Using SIESTA 5.4.2 at the PBEsol level, we calculated the effective electron mass and band gap of 13 crystals of 5 elements. The results are tabulated below. The crystal structures were relaxed beforehand with r2SCAN. The mean atomic mass in the table is not a calculated result but follows directly from the chemical formula.

```
crystal,mean atomic mass (u),electron mass (mₑ),band gap (eV)
LuNbSiGeO8 (I-4m2),41.4,2.351,2.8
BaSrHfSnO6 (P2/m),61.8,0.348,3.2
Cs2AgBiI4Br2 (I4/mmm),125.0,0.225,0.9
Mg4Ga2Ag2Se7S (Pm),64.8,0.148,1.6
LuYSiGeO7 (P1),43.3,0.444,4.3
ZrHfSiGeO8 (I-4),41.5,2.401,4.2
Zn3Cd3Te4SeS (P1),96.2,0.070,0.4
Mg2GaAgSe2S2 (Pmn2_1),56.0,0.170,1.9
YScTaNbO8 (P2),44.6,2.125,3.6
NaLiSc2Hf4O12 (Pm),51.3,1.657,4.0
MgSiGeSnN4 (Cm),37.5,0.537,0.9
Ba4Y2ScInSe10 (Cm),93.1,0.452,1.5
Cd2Ag4GeSnS8 (Pm),69.0,0.114,0.5
```

LuYSiGeO7 tops the table for band gap with 4.3 eV, while Zn3Cd3Te4SeS comes last with 0.4 eV. The band gap and the effective electron mass broadly move together: crystals with a larger band gap mostly show a larger effective electron mass.

Compare LuYSiGeO7 with LuNbSiGeO8: the former has the larger band gap, at 4.3 eV against 2.8 eV, but its effective electron mass of 0.444 mₑ is smaller than the 2.351 mₑ of LuNbSiGeO8. The comparison of Mg2GaAgSe2S2 with MgSiGeSnN4 also runs counter to the trend. With 1.9 eV, Mg2GaAgSe2S2 has the larger band gap (the value for MgSiGeSnN4 is 0.9 eV), but its effective electron mass of 0.170 mₑ is smaller than the 0.537 mₑ obtained for MgSiGeSnN4. The mean band gap is 3.7 eV among the 6 crystals that contain oxygen and 1.1 eV among the rest.